How films with (110) faces compare in work function and surface energy

What follows are the calculated work function and surface energy of 10 films with (110) faces. The method was PBEsol, and the program was Quantum ESPRESSO 7.5.

```
crystal       crystal structure    film  work function (eV)  surface energy (J/m²)
Ta2VC3(110)              I4/mmm   4.4 Å               3.537                  1.922
PdPb4(110)                 Ccce   8.8 Å               3.900                  0.570
Al7Co(110)                 P2/m   9.6 Å               4.157                  0.767
Co4Rh(110)                 I4/m   4.0 Å               4.302                  2.976
CuSn4(110)                 Ccce   5.6 Å               4.340                  0.483
VRuSi(110)         half-Heusler   4.0 Å               4.375                  2.165
TaNbRu2(110)             P4/mmm   4.3 Å               4.448                  2.610
ZnRu2Ge(110)             P4/mmm   4.2 Å               4.771                  1.957
BeCo2Si(110)            Heusler   7.5 Å               5.198                  2.654
AgSe(110)           zinc blende  12.4 Å               5.862                  0.329
```

AgSe(110) has the largest work function in the table. The smallest belongs to Ta2VC3(110). The work function and the surface energy do not follow each other in any obvious way.